Calculations with PBEsol in GPAW 26.7.0 gave the maximum gap near the Fermi level, maximum atomic spin moment, change in volume per atom and distance to the site's neighbours of 13 point defects in crystals that contain potassium, which are collected in the table below.

| crystal | crystal structure | defect | max. gap near the Fermi level (eV) | max. spin moment of an atom (μB) | change in volume (%) | mean distance to neighbours (Å) |
|---|---|---|---|---|---|---|
| KCl | rock salt | 25% O | 3.409 | 0.5 | -6.594 | 3.0508 |
| KIF4 | I4/mcm | S-doped, cell of 24 atoms | 1.286 | 0.4 | -2.500 | 1.7936 |
| KCrS2 | R-3m | Na-doped, cell of 28 atoms | 0.933 | 2.7 | -1.376 | 2.9984 |
| KMnF3 | cubic perovskite | Fe-doped, cell of 40 atoms | 1.397 | 4.4 | -0.749 | 2.0646 |
| RbKTiCl6 | F-43m | V-doped, cell of 36 atoms | 1.175 | 1.0 | -0.543 | 2.3033 |
| KNaI2 | R-3m | Te-doped, cell of 28 atoms | 2.723 | 0.3 | 0.100 | 3.3790 |
| K4ZnAs2 | R-3m | Au-doped, cell of 28 atoms | 0.607 | 0.1 | 0.104 | 2.4316 |
| KGaF4 | I-4m2 | Zn-doped, cell of 30 atoms | 4.201 | 0.2 | 0.623 | 1.8251 |
| K4HgAsP | R3m | Si-doped, cell of 28 atoms | 0.448 | 0.2 | 0.640 | 2.4357 |
| K6ZnS4 | P6_3mc | 6.25% As | 1.327 | 0.3 | 1.156 | 2.4696 |
| K2TaSbO6 | P4/mmm | 16.7% N | 0.428 | 0.2 | 2.327 | 2.0008 |
| K2NaCl3 | P-3m1 | 16.7% Se, +1.5% biaxial strain in the (0001) plane | 2.563 | 0.4 | 3.907 | 3.3377 |
| K2AlF5 | P4/mmm | Hg-doped, cell of 32 atoms | 3.899 | 0.3 | 5.451 | 2.1546 |

Knowing the maximum atomic spin moment of a crystal in this table gave little indication of its distance to the site's neighbours. A mean distance to the site's neighbours of 1.9595 Å was found for the 4 crystals that contain fluorine, against 2.7119 Å for the rest. The distance to the site's neighbours ranged from 1.7936 Å for S-doped KIF4 to 3.3790 Å for Te-doped KNaI2.